The table reports electronic permittivity and volume per atom for 16 crystals of space group R-3. These values were not measured but calculated, with r2SCAN in the unnamed code.

| crystal | electronic relative permittivity | volume per atom (Å³) |
|---|---|---|
| Na2MgC2O6 | 2.41 | 10.357 |
| ScAl3O6 | 3.32 | 9.792 |
| CaPbO3 | 4.45 | 14.457 |
| CdSnO3 | 4.33 | 13.003 |
| NaTaO3 | 3.51 | 12.822 |
| MgHfSe3 | 8.03 | 23.960 |
| CdGeO3 | 4.20 | 11.324 |
| ZnGeO3 | 4.01 | 9.862 |
| MgSnB2O6 | 3.17 | 9.586 |
| C | 7.10 | 5.625 |
| RbBiF6 | 2.22 | 16.729 |
| Sc3GaO6 | 4.17 | 11.634 |
| CaTiO3 | 4.36 | 12.100 |
| HfCdO3 | 4.29 | 13.138 |
| La2MgSiO6 | 4.36 | 11.060 |
| TiZnO3 | 5.32 | 10.300 |

Within this set, the volume per atom cannot be inferred from the electronic permittivity, as no clear trend connects the two. For the remaining crystals the mean volume per atom is 15.438 Å³, whereas for the 13 crystals that contain oxygen it is 11.495 Å³.